Below are the Debye temperature, density and Poisson's ratio of 17 crystals that contain molybdenum, all calculated in VASP 6.6.1 at the PBE level.

```
crystal            elastic Debye temperature (K)  density (g/cm³)  Poisson's ratio
TlMo3N (Pm-3m)                            436.45             11.4           0.2791
TaWMoN3 (R3)                              565.58             13.2           0.2765
Mo3Si (Pm-3n)                             517.12              8.9           0.2786
NbMo (Cmmm)                               369.33              9.3           0.3453
TaWMo2P4 (Pmm2)                           505.97              9.5           0.2448
TaMoN2 (P6_3/mmc)                         670.62             12.0           0.2138
ZrMoSi2 (R-3m)                            352.88              5.8           0.3609
CrMo3 (Fm-3m)                             474.85              9.5           0.3010
WMo (CsCl type)                           403.06             14.5           0.2939
Cs2MoCl6 (Fm-3m)                          110.53              3.2           0.3195
Ti2MoN3 (P-3m1)                           728.75              6.6           0.2884
NiMo (P4/mmm)                             430.54              9.7           0.3300
LiNbMoO6 (R3)                             333.64              4.4           0.3323
MoP (WC type)                             585.73              7.3           0.2434
MoSi2 (P6_222)                            677.83              6.2           0.2087
MoO3 (ReO3 type)                          702.29              4.3           0.2734
NbMo3 (Fm-3m)                             431.24              9.7           0.3088
```

At the extremes of Debye temperature stand Ti2MoN3 with 728.75 K and Cs2MoCl6 with 110.53 K. Where the Debye temperature is higher, the Poisson's ratio tends to be lower. Ti2MoN3 goes against this: its Debye temperature is higher than that of TaWMo2P4 (728.75 K against 505.97 K), yet its Poisson's ratio is higher (0.2884 against 0.2448). NbMo and Cs2MoCl6 likewise run against the trend, since the Debye temperature of NbMo is higher, 369.33 K compared with 110.53 K, while its Poisson's ratio is higher, 0.3453 compared with 0.3195. Mean Debye temperature: 600.35 K for the 4 crystals that contain nitrogen, 453.46 K for the rest.